### Results for point defects in crystals that contain boron: gap between filled and empty levels and maximum atomic spin moment

The table below lists the gap between filled and empty levels and maximum atomic spin moment of 8 point defects in crystals that contain boron, calculated with LAK in VASP. Structural relaxation preceded these calculations and was performed with PBEsol.

```
crystal	crystal structure	defect	gap between filled and empty levels (eV)	max. spin moment of an atom (μB)
FeBO3	R-3c	Fe vacancy, cell of 39 atoms	0.89	4.163
AlB5N6	R3	Si-doped, cell of 48 atoms	1.32	0.258
Al3GaB2N6	Cm	N vacancy (site 6 of 6), cell of 35 atoms	0.22	0.295
GdB3O6	C2/c	Y-doped, cell of 40 atoms	5.28	6.706
BN	Cmc2_1	B interstitial, +1.6% biaxial strain in the (11-20) plane, cell of 33 atoms	0.67	0.419
BP	zinc blende	P vacancy, cell of 31 atoms	0.00	0.112
AlGa2BN4	Pm	B vacancy, cell of 31 atoms	0.69	0.545
MgTiB2O6	R-3	Bi-doped, cell of 40 atoms	0.51	0.147
```

Crystals with a larger maximum atomic spin moment tend to have a larger gap between filled and empty levels as well. The trend does not hold for the B interstitial in BN and Si-doped AlB5N6. Although the maximum atomic spin moment of the B interstitial in BN is larger, at 0.419 μB compared with 0.258 μB, its gap between filled and empty levels is smaller: 0.67 eV against 1.32 eV. Among these crystals, Y-doped GdB3O6 has the largest gap between filled and empty levels, at 5.28 eV, and the P vacancy in BP the smallest, at 0.00 eV.